## Crystals that contain selenium: minimum optical phonon frequency, bulk modulus and Poisson's ratio

This table holds the minimum optical phonon frequency, bulk modulus and Poisson's ratio of 10 crystals that contain selenium. The numbers come from rev-vdW-DF2 calculations run in VASP 6.6.1.

| crystal | structure | min. optical phonon at Γ (cm⁻¹) | bulk modulus (GPa) | Poisson's ratio |
|---|---|---|---|---|
| Ge4TeSe3 | Pm | 19.92 | 27.5 | 0.262 |
| Ga2TeSe | P3m1 | 22.49 | 26.9 | 0.245 |
| SnSe | Pnma | 28.40 | 29.7 | 0.243 |
| Sb4Se3 | R-3m | 33.45 | 41.3 | 0.264 |
| In2TeSe | R3m | 34.64 | 23.9 | 0.274 |
| ZrSnSe2S2 | Pm | 36.91 | 30.9 | 0.277 |
| As2Te2Se | R-3m | 52.94 | 38.2 | 0.236 |
| AlSiSe | R-3m | 53.95 | 38.3 | 0.251 |
| HfPtSe2S2 | Pm | 74.05 | 38.0 | 0.253 |
| TaSe2 | CdI2 type | 147.08 | 43.0 | 0.210 |

- The minimum optical phonon frequency is highest for TaSe2 (147.08 cm⁻¹) and lowest for Ge4TeSe3 (19.92 cm⁻¹).
- Crystals with a higher bulk modulus tend to have a higher minimum optical phonon frequency as well.
- The trend is not strict. For Sb4Se3 the bulk modulus is 41.3 GPa, for HfPtSe2S2 it is 38.0 GPa. So Sb4Se3 has the higher bulk modulus. But the minimum optical phonon frequency of Sb4Se3 (33.45 cm⁻¹) is lower than that of HfPtSe2S2 (74.05 cm⁻¹).